## Band gaps of crystals that contain phosphorus

For 8 crystals that contain phosphorus, the band gaps were calculated with RS-DDH in VASP and collected in the table below. Before these calculations, all structures had been relaxed using HSE06. The mean atomic mass came from the formula alone and needed no calculation.

```
crystal	structure	band gap (eV)	mean atomic mass (u)
InP	wurtzite	1.216	73
Ga2In3P5	I-4m2	1.512	64
AlGa3In6P10	C2	1.663	62
AlGaIn3P5	C222_1	1.833	60
Al3GaIn6P10	C2	1.924	57
Al2In3P5	I-4m2	1.999	55
CdSiP2	I-42d	1.937	51
Mg2PN3	Cmc2_1	5.764	20
```

Of the crystals listed, Mg2PN3 had the largest band gap, 5.764 eV, and InP had the smallest band gap, 1.216 eV. The crystals with the larger band gap generally had the lower mean atomic mass. Not every crystal followed this tendency. Al2In3P5, with a band gap of 1.999 eV, had a larger band gap than CdSiP2 (1.937 eV), yet its mean atomic mass of 55 u was higher than the 51 u of CdSiP2.